Crystals of four elements: density and shear modulus from calculation

We calculated the density and shear modulus of 19 crystals of four elements using SevenNet-l3i5 as implemented in SevenNet. The table below collects the values.

| crystal | density (g/cm³) | shear modulus (GPa) |
|---|---|---|
| BaSrHgP2 (Cmc2_1) | 5.571 | 19.3 |
| TaNb2VP4 (Cm) | 7.250 | 94.4 |
| Sr2NbAlO6 (P4/mmm) | 5.195 | 97.1 |
| GaTlCu2S4 (I-4) | 5.241 | 21.4 |
| Ca6SiSnO2 (P4/mmm) | 3.180 | 34.8 |
| EuAl9CoPd (P-6m2) | 4.251 | 24.3 |
| MgGaInS4 (R3m) | 3.616 | 17.1 |
| Al2B2SbAs3 (Cm) | 4.495 | 32.8 |
| Ti4W3MoSi8 (Pm) | 7.609 | 67.2 |
| Mg4ZrGeO8 (C2/m) | 4.008 | 64.1 |
| Co2NiRuSi8 (P2/m) | 5.167 | 21.4 |
| Al3Ga2InP6 (Cm) | 3.331 | 38.7 |
| AlCdBiTe (R3m) | 5.657 | 10.7 |
| Al3GaPb2O8 (P1) | 5.482 | 34.0 |
| Ga2In2SbAs3 (R3m) | 5.244 | 19.9 |
| CrFeNi4S8 (F-43m) | 4.652 | 20.4 |
| Ce2LuYO6 (P3m1) | 7.354 | 33.2 |
| Cr4FeCoB4 (P4/m) | 6.838 | 131.5 |
| ZrHfSn2O8 (Pm) | 7.215 | 47.9 |

The highest density belonged to Ti4W3MoSi8 (7.609 g/cm³), the lowest to Ca6SiSnO2 (3.180 g/cm³). The densities did not follow the shear moduli in any evident way. For the 3 crystals that contain indium, the average density was 4.064 g/cm³. The remaining crystals averaged 5.573 g/cm³.